### Work function and density of states near the Fermi level in films with (311) faces

What follows is a table of work function and density of states near the Fermi level for 6 films with (311) faces, all of it calculated with PBEsol in SIESTA 5.4.2. Before these calculations, I had relaxed the crystal structures with r2SCAN.

| crystal | crystal structure | film | work function (eV) | DOS within 0.2 eV of the Fermi level (states/eV per atom) |
|---|---|---|---|---|
| GaFe3(311) | Cu3Au type | 5.4 Å | 4.105 | 0.90 |
| InPt3(311) | Cu3Au type | 6.0 Å | 4.847 | 0.86 |
| Pt(311) | fcc | 3.5 Å | 5.366 | 1.86 |
| NiSi2(311) | fluorite | 4.9 Å | 4.711 | 0.42 |
| Al2Pt(311) | antifluorite | 7.1 Å | 4.277 | 0.53 |
| Cu3Pt(311) | Cu3Au type | 6.6 Å | 4.722 | 0.38 |

There is no obvious pattern connecting the density of states near the Fermi level with the work function in this set.